The table lists 8 crystals of four elements. For each, it gives the band gap and effective hole mass. All values were calculated with LDA in CP2K. The crystal structures were relaxed beforehand with rev-vdW-DF2.

```json
[
  {"crystal": "ZnGeSn2O4", "structure": "P4mm", "band gap (eV)": 1.3, "hole mass (mₑ)": 0.878},
  {"crystal": "MnSnP2S6", "structure": "C2", "band gap (eV)": 1.0, "hole mass (mₑ)": 0.904},
  {"crystal": "ScGe2SbS5", "structure": "P3m1", "band gap (eV)": 0.7, "hole mass (mₑ)": 1.287},
  {"crystal": "MgGeSn4O6", "structure": "P4mm", "band gap (eV)": 0.7, "hole mass (mₑ)": 1.659},
  {"crystal": "Cr3AlCl4O4", "structure": "Amm2", "band gap (eV)": 0.6, "hole mass (mₑ)": 0.875},
  {"crystal": "GeSb2Te2S2", "structure": "R3m", "band gap (eV)": 0.5, "hole mass (mₑ)": 0.384},
  {"crystal": "Y2GaBN4", "structure": "Pmm2", "band gap (eV)": 0.4, "hole mass (mₑ)": 0.275},
  {"crystal": "Ge8Te4Se3S", "structure": "Pm", "band gap (eV)": 0.3, "hole mass (mₑ)": 0.272}
]
```

MgGeSn4O6 has the largest effective hole mass in the table, at 1.659 mₑ. Ge8Te4Se3S has the smallest, at 0.272 mₑ. The band gap tends to follow the effective hole mass. Crystals whose effective hole mass is larger mostly have a band gap that is larger. MgGeSn4O6 and ZnGeSn2O4 break this trend. MgGeSn4O6 has the larger effective hole mass of the two, 1.659 mₑ against 0.878 mₑ. Yet its band gap is smaller: 0.7 eV against 1.3 eV.